This table contains calculated values of density, degree of spin polarisation near the Fermi level and maximum atomic spin moment for 7 crystals that contain titanium. All calculations were done in VASP using r2SCAN+rVV10.

\begin{tabular}{lrrr}
\hline
crystal & density (g/cm³) & degree of spin polarisation (\%) & max. spin moment of an atom (μB) \\
\hline
TiCo2Ge (Heusler) & 8.13 & 99.9 & 1.2 \\
TiTaO4 (R-3m) & 8.17 & 99.8 & 0.9 \\
TiV2S6 (P-31m) & 3.49 & 87.1 & 1.1 \\
TiCu7 (Fm-3m) & 8.43 & 57.6 & 0.7 \\
TiAu (CsCl type) & 11.86 & 21.7 & 0.9 \\
Ti5TaC4 (P3m1) & 6.28 & 17.4 & 0.4 \\
TiCu (CsCl type) & 6.47 & 12.1 & 0.7 \\
\hline
\end{tabular}

The degree of spin polarisation near the Fermi level is highest for TiCo2Ge (99.9 %) and lowest for TiCu (12.1 %). Crystals with a higher degree of spin polarisation near the Fermi level mostly also have a larger maximum atomic spin moment. The trend is broken by TiTaO4 and TiV2S6. With 99.8 %, TiTaO4 has a higher degree of spin polarisation near the Fermi level than TiV2S6 with 87.1 %, but the maximum atomic spin moment of TiTaO4 (0.9 μB) is smaller than that of TiV2S6 (1.1 μB).